Calculated distance to the site's neighbours and density of states near the Fermi level for point defects in crystals that contain titanium

Entries: 7 point defects in crystals that contain titanium. Columns: distance to the site's neighbours and density of states near the Fermi level, as calculated with AM05 in VASP.

| crystal | crystal structure | defect | mean distance to neighbours (Å) | DOS within 0.4 eV of the Fermi level (states/eV per atom) |
|---|---|---|---|---|
| Ti10Ga6C | P-31m | 10% Ta | 2.6755 | 0.86 |
| TiCr3Al2C2 | P3m1 | 16.7% Nb | 2.1627 | 0.68 |
| TiNbPb2O6 | Pmm2 | 16.7% N | 2.2914 | 0.00 |
| TiN | rock salt | 12.5% Pd | 2.2354 | 0.58 |
| TiCr2 | cubic Laves | Mo-doped, cell of 24 atoms | 2.4634 | 0.69 |
| Ti2N | I4_1/amd | 25% V | 1.9862 | 0.56 |
| TiTa2Si2 | P4/mbm | Sb-doped, cell of 30 atoms | 2.7050 | 0.44 |

Knowing the distance to the site's neighbours of a crystal here says little about its density of states near the Fermi level. Of all entries, Sb-doped TiTa2Si2 has the largest distance to the site's neighbours at 2.7050 Å, while Ti2N with 25% V has the smallest at 1.9862 Å.